For 17 crystals of space group P4/mmm that contain sulfur, the table gives the density and lattice parameter a. These are calculated values, obtained with PBEsol in GPAW 26.7.0. The mean atomic mass is not a result of the calculations. It follows directly from the formula of each crystal.

| crystal | mean atomic mass (u) | density (g/cm³) | a (Å) |
|---|---|---|---|
| HgPbSeS | 130 | 8.9 | 4.06 |
| CdPbSeS | 108 | 7.5 | 4.05 |
| Sn2TeS | 99 | 6.0 | 4.27 |
| ZnPbSeS | 96 | 7.1 | 3.94 |
| MgPbSeS | 86 | 6.1 | 4.02 |
| CaW2PbS6 | 81 | 6.5 | 4.68 |
| CdSnS2 | 74 | 5.7 | 3.93 |
| Sr2CeWS6 | 69 | 4.7 | 4.96 |
| SrCaW2S6 | 69 | 5.5 | 4.70 |
| Ba2ZrSnS6 | 68 | 4.5 | 5.00 |
| BaSnSO2 | 64 | 6.0 | 4.22 |
| WMoS6 | 59 | 3.9 | 4.63 |
| Mg2CdSnS4 | 51 | 4.3 | 3.84 |
| GaCuS2 | 49 | 5.3 | 3.54 |
| CaYPS | 48 | 3.6 | 3.96 |
| TiCdSO2 | 45 | 5.2 | 3.77 |
| Ca2SO | 32 | 2.9 | 3.74 |

The density ranges from 2.9 g/cm³ for Ca2SO up to 8.9 g/cm³ for HgPbSeS. In most of the table, the mean atomic mass grows with the density, so that a higher density tends to come with a higher mean atomic mass. One exception: TiCdSO2 has a higher density than WMoS6 (5.2 g/cm³ against 3.9 g/cm³), while its mean atomic mass is lower (45 u against 59 u). Density is mean atomic mass over volume per atom. In WMoS6 the atoms are heavier than in TiCdSO2, but they are also spread out more, 24.9 Å³ versus 14.5 Å³ per atom, and that is what makes WMoS6 the less dense crystal. Consider the series ZnPbSeS 7.1 g/cm³, CdPbSeS 7.5 g/cm³, HgPbSeS 8.9 g/cm³. Here one element is replaced by the next one down its group, and each time the density increases. Averaged over the 4 crystals that contain selenium, the density is 7.4 g/cm³, compared with 4.9 g/cm³ for the remaining crystals.